## Crystals that contain bismuth: density, formation energy and mean nearest-neighbour distance

What follows is a table of density, formation energy and mean nearest-neighbour distance for 7 crystals that contain bismuth, computed with SevenNet-0 in SevenNet 0.13.0. Only the mean atomic mass is not a calculated value here. It is taken from the formula of each crystal.

| crystal | mean atomic mass (u) | density (g/cm³) | formation energy (eV/atom) | mean nearest-neighbour distance (Å) |
|---|---|---|---|---|
| InTlBi2F8 (Cm) | 74 | 5.45 | -2.17 | 2.3277 |
| SrBi2Se6 (P-31m) | 109 | 5.52 | -0.50 | 2.7582 |
| ScBiO3 (R3c) | 60 | 7.13 | -2.42 | 2.1206 |
| BiAsSe (Pnma) | 121 | 7.49 | -0.16 | 2.7605 |
| In3BiO6 (R3) | 65 | 7.65 | -1.49 | 2.1846 |
| AlBiO3 (R3m) | 57 | 8.23 | -2.11 | 1.9595 |
| AlBiO3 (Imma) | 57 | 8.54 | -2.10 | 2.0310 |

As a rough guide, the crystals whose mean atomic mass is higher are mostly also the ones whose mean nearest-neighbour distance is larger. The mean nearest-neighbour distance is largest for BiAsSe (2.7605 Å) and smallest for AlBiO3 (R3m) (1.9595 Å).